The following table summarizes the maximum atomic spin moments of 9 crystals that contain tantalum, as calculated with Quantum ESPRESSO at the PBE level. The mean atomic mass is included for reference and is derived from the chemical formula rather than from the calculations.

| crystal | structure | mean atomic mass (u) | max. spin moment of an atom (μB) |
|---|---|---|---|
| TaV4FeO12 | Cmmm | 35.1 | 3.228 |
| Ti2TaNbO8 | Immm | 41.5 | 0.317 |
| TaCr5N6 | Cm | 43.7 | 0.749 |
| Ta2Fe4O9 | P-3c1 | 48.6 | 3.394 |
| TiTaO4 | P2_1/c | 48.8 | 0.504 |
| Ti3Ta | Fm-3m | 81.1 | 0.550 |
| TaAlCo2 | P4/mmm | 81.4 | 0.880 |
| TaVSe5 | I4mm | 89.5 | 0.849 |
| Ta2GaFe3 | P6_3/mmc | 99.9 | 1.661 |

For the crystals in the table, the maximum atomic spin moment gives no clear indication of the mean atomic mass. Among the crystals considered, Ta2Fe4O9 has the largest maximum atomic spin moment, at 3.394 μB, while the smallest maximum atomic spin moment, 0.317 μB, is obtained for Ti2TaNbO8.